# Crystals of space group C2/m and their bulk modulus, minimum optical phonon frequency and volume per atom

The bulk modulus, minimum optical phonon frequency and volume per atom given below for 8 crystals of space group C2/m were obtained from PET-OMat-S calculations performed with UPET. The mean atomic mass requires no calculation, being determined by the composition of each crystal.

```
crystal    mean atomic mass (u)  bulk modulus (GPa)  min. optical phonon at Γ (cm⁻¹)  volume per atom (Å³)
Sr3Ir2S7                  72.64                61.8                             -147                22.121
Ni3Ag2Sn2                 89.89                86.4                               47                17.501
Y6ScInN8                  50.33               156.6                               90                14.111
TiNi4W                    77.75               203.8                              126                12.350
TiMo6                     89.08               226.7                              115                15.782
Zr3HfN4                   63.52               239.7                               96                12.021
V2W3                     130.68               246.5                              132                15.104
TaW4                     183.26               273.5                              129                16.504
```

The bulk modulus and the minimum optical phonon frequency are positively correlated in this set, in that a higher bulk modulus usually goes together with a higher minimum optical phonon frequency. The trend does not hold for Zr3HfN4 and TiNi4W. The bulk modulus is higher for Zr3HfN4 (239.7 GPa) than for TiNi4W (203.8 GPa), but the minimum optical phonon frequency of Zr3HfN4, 96 cm⁻¹, is lower than the 126 cm⁻¹ of TiNi4W. Taking the 3 entries that contain tungsten separately, we obtain a mean bulk modulus of 241.3 GPa, against 154.2 GPa for the rest of the table. Across the table, the bulk modulus is highest for TaW4 (273.5 GPa) and lowest for Sr3Ir2S7 (61.8 GPa).

The table follows the usual convention of reporting imaginary phonon frequencies as negative values. A structure with such a frequency is not stable in this form.